**Table of minimum direct gaps for crystals that contain tantalum**

Below, the minimum direct gaps are listed for 13 crystals that contain tantalum. These values were obtained from calculations with HSE06 in VASP 6.6.1. All structures used here had first been relaxed with PBE. Unlike the other columns, the mean atomic mass follows from the formula and not from the calculations.

```
crystal           structure  minimum direct gap (eV)  mean atomic mass (u)
LiTaS2             P6_3/mmc                      1.3                    63
TaPb2BiO6             Fm-3m                      1.9                    90
TaCu3Se4              P-43m                      3.0                    86
TaVO5                P2_1/m                      3.3                    45
TaTlPb2O6             Fm-3m                      3.3                    90
TaNbAg2O6                R3                      3.5                    59
RbTaO3     cubic perovskite                      3.8                    63
KTaO3      cubic perovskite                      4.1                    54
ScTa2AlO8              Imm2                      4.3                    47
La2LuTaO7              Cmmm                      4.4                    68
LaTa2AlO8                C2                      5.0                    55
ScTaSi2O8             I-4m2                      5.5                    34
TaInSi2O8             I-4m2                      5.5                    40
```

The mean atomic mass and the minimum direct gap broadly run in opposite directions: the crystals with a higher mean atomic mass mostly have a smaller minimum direct gap. An exception is seen with La2LuTaO7 and TaVO5: La2LuTaO7 has the higher mean atomic mass (68 u against 45 u), yet its minimum direct gap (4.4 eV) is larger than that of TaVO5 (3.3 eV). A further exception is found for TaTlPb2O6 and LiTaS2: TaTlPb2O6 has the higher mean atomic mass (90 u against 63 u), yet its minimum direct gap is larger than that of LiTaS2 (3.3 eV against 1.3 eV).